# Calculated density and band gap of crystals of space group P-3m1 that contain selenium

The table below lists the density and band gap of 8 crystals of space group P-3m1 that contain selenium, all calculated with LDA in CP2K.

```
crystal    density (g/cm³)  band gap (eV)
Cd5HgSe6             7.779           0.00
Cd5PbSe6             7.591           0.00
Ge2Sb2Se5            6.128           0.00
Al2SeS               3.063           1.08
BiSe                 8.455           0.00
Sn2Se3S              5.879           0.31
Ga2SeS               4.683           1.13
In2SeS               5.286           0.45
```

- Down the group, the band gap moves back and forth rather than steadily: Al2SeS 1.08 eV, Ga2SeS 1.13 eV, In2SeS 0.45 eV.
- There is a rough trend that the band gap is smaller where the density is higher.
- Ga2SeS and Al2SeS go the other way. Although the density of Ga2SeS (4.683 g/cm³) is higher than that of Al2SeS (3.063 g/cm³), the band gap of Ga2SeS (1.13 eV) is larger than that of Al2SeS (1.08 eV).
- The mean band gap is 0.74 eV for the 4 crystals that contain sulfur and 0.00 eV for all other crystals in the table.